## Formation energy, volume per atom and density, crystals of space group Imma that contain sulfur

Formation energy, volume per atom and density of 16 crystals of space group Imma that contain sulfur, from r2SCAN calculations in VASP. The mean atomic mass is not a calculated result. It follows from the formula.

| crystal | formation energy (eV/atom) | volume per atom (Å³) | density (g/cm³) | mean atomic mass (u) |
|---|---|---|---|---|
| PdPbS2 | −0.505 | 22.39 | 7.00 | 94.4 |
| WMoS3O | −0.748 | 16.48 | 6.58 | 65.3 |
| HfSnTe2S2 | −0.748 | 28.09 | 6.07 | 102.8 |
| Sn3PbSeS3 | −0.458 | 25.76 | 5.95 | 92.3 |
| BaPdS2 | −1.244 | 22.48 | 5.68 | 77.0 |
| PdSnS2 | −0.443 | 21.89 | 5.48 | 72.3 |
| HfSnS4 | −1.112 | 23.42 | 5.03 | 70.9 |
| SnSO | −1.042 | 18.58 | 4.97 | 55.6 |
| CoCu2S4 | −0.317 | 15.70 | 4.75 | 44.9 |
| Al2CdS2O2 | −1.727 | 14.28 | 4.36 | 37.5 |
| TiCrAgS4 | −1.068 | 19.21 | 4.15 | 48.0 |
| TiCrCuS4 | −1.156 | 17.51 | 3.95 | 41.7 |
| TiSnS4 | −0.942 | 21.91 | 3.72 | 49.1 |
| Sr3SiS | −1.129 | 34.29 | 3.13 | 64.6 |
| Ca3SiS | −1.145 | 28.49 | 2.10 | 36.1 |
| Mg3SiS | −0.545 | 21.42 | 2.06 | 26.6 |

Density ranges from 2.06 g/cm³ for Mg3SiS to 7.00 g/cm³ for PdPbS2. Where mean atomic mass is higher, density is mostly higher as well. For Sr3SiS the mean atomic mass is higher than for CoCu2S4 (64.6 u, 44.9 u), but the density is lower (3.13 g/cm³, 4.75 g/cm³). More room per atom (34.29 Å³ for Sr3SiS, 15.70 Å³ for CoCu2S4) makes Sr3SiS the less dense crystal, even with heavier atoms. The mean atomic mass of WMoS3O (65.3 u) is close to that of Sr3SiS (64.6 u), while their density differs clearly, 6.58 g/cm³ against 3.13 g/cm³. Averaged over the 3 crystals that contain silicon, density is 2.43 g/cm³. The remaining crystals average 5.21 g/cm³.